# Computed minimum direct gap and volume per atom for a set of crystals that contain silicon

The following table holds the minimum direct gap and volume per atom of 16 crystals that contain silicon. The values come from calculations in VASP with r2SCAN.

```
crystal,minimum direct gap (eV),volume per atom (Å³)
SiGe3O8 (Cmmm),3.1,8.942
SiCO4 (P2_1),7.4,10.599
MgZnSi2O6 (C2/c),4.9,10.858
Hf3SiO8 (Immm),3.3,11.191
HfSi5N8 (Pm),3.5,11.373
Si4GePbN8 (Pm),2.1,11.739
Si3Sn3N8 (P-6),1.9,13.134
Si3GeO8 (C2),5.6,14.366
RuSi (zinc blende),0.4,18.456
Si3Ge3SnC (Cm),0.4,19.397
Si7Sn (Amm2),0.5,21.734
SiGe9 (Imm2),0.7,22.515
SiGe9 (R3m),0.5,22.585
Si5GeSn2 (P-42m),0.5,23.765
Mg2SiSnAs4 (I-4),1.6,25.449
Zn2SiSnSb4 (I-4),0.6,29.523
```

Crystals with a larger minimum direct gap tend to have a smaller volume per atom. Mg2SiSnAs4 and RuSi depart from this tendency. The minimum direct gap of Mg2SiSnAs4 is larger (1.6 eV against 0.4 eV), but its volume per atom is larger (25.449 Å³ against 18.456 Å³).

A further exception concerns Zn2SiSnSb4 and Si3Ge3SnC: Zn2SiSnSb4 has the larger minimum direct gap (0.6 eV against 0.4 eV), yet its volume per atom is larger (29.523 Å³ against 19.397 Å³). Splitting the table gives 5 crystals that contain oxygen, with a mean minimum direct gap of 4.9 eV. The other crystals average 1.2 eV.